## Calculated density, band gap and mean nearest-neighbour distance of crystals of space group C2/m

Below are 8 crystals of space group C2/m with their density, band gap and mean nearest-neighbour distance. The values come from calculations with HSE06+D3(BJ), run in the unnamed plane-wave code.

```json
[
  {"crystal": "H4C9N2O", "density (g/cm³)": 1.7, "band gap (eV)": 2.85, "mean nearest-neighbour distance (Å)": 1.197},
  {"crystal": "TeH4C9N2", "density (g/cm³)": 2.6, "band gap (eV)": 0.00, "mean nearest-neighbour distance (Å)": 1.269},
  {"crystal": "Ga2S5", "density (g/cm³)": 3.5, "band gap (eV)": 2.11, "mean nearest-neighbour distance (Å)": 2.257},
  {"crystal": "Ga2SeS4", "density (g/cm³)": 3.9, "band gap (eV)": 2.26, "mean nearest-neighbour distance (Å)": 2.276},
  {"crystal": "GaS", "density (g/cm³)": 4.0, "band gap (eV)": 2.65, "mean nearest-neighbour distance (Å)": 2.321},
  {"crystal": "Ga2Se2S3", "density (g/cm³)": 4.3, "band gap (eV)": 1.64, "mean nearest-neighbour distance (Å)": 2.344},
  {"crystal": "Nb2O5", "density (g/cm³)": 4.6, "band gap (eV)": 3.79, "mean nearest-neighbour distance (Å)": 1.840},
  {"crystal": "GaSe", "density (g/cm³)": 5.2, "band gap (eV)": 2.10, "mean nearest-neighbour distance (Å)": 2.431}
]
```

The mean nearest-neighbour distance ranges from 1.197 Å for H4C9N2O to 2.431 Å for GaSe. Crystals with a higher density mostly have a larger mean nearest-neighbour distance. Nb2O5 is an exception. Its density is higher than that of Ga2SeS4 (4.6 g/cm³ against 3.9 g/cm³). But its mean nearest-neighbour distance is smaller: 1.840 Å against 2.276 Å.